Here 10 point defects in crystals that contain vanadium appear with their distance to the site's neighbours, density of states near the Fermi level and change in volume per atom, each computed with r2SCAN using the unnamed plane-wave code.

```
crystal   crystal structure                      defect  mean distance to neighbours (Å)  DOS within 0.4 eV of the Fermi level (states/eV per atom)  change in volume (%)
VAl3                 I4/mmm                      20% Ta                           2.7804                                                      0.192                   1.8
Nb4VSe8            P6_3/mmc   I-doped, cell of 26 atoms                           2.7828                                                      0.303                   1.3
VO2                  rutile                     6.25% F                           2.1268                                                      0.361                   1.8
TiVMo2N4              P-3m1                     6.25% O                           2.2030                                                      0.401                   0.4
VC                rock salt                    12.5% Ti                           2.1082                                                      0.495                   1.6
V3GeN                  Cmcm   B-doped, cell of 30 atoms                           2.0616                                                      0.688                   0.6
VMoC                  I-4m2                       25% W                           2.0621                                                      0.702                   0.0
V3Cu2                I4/mmm  Ni-doped, cell of 25 atoms                           2.6816                                                      0.756                  -0.4
V3Si                  Pm-3n  Fe-doped, cell of 32 atoms                           2.6954                                                      1.075                  -1.2
V3Pt                  Pm-3n  Fe-doped, cell of 32 atoms                           2.5983                                                      1.096                  -1.2
```

The density of states near the Fermi level and the change in volume per atom largely move in opposite directions. VO2 with 6.25% F breaks the pattern relative to I-doped Nb4VSe8. Its density of states near the Fermi level is higher (0.361 states/eV per atom against 0.303 states/eV per atom), and still its change in volume per atom is larger (1.8 % against 1.3 %).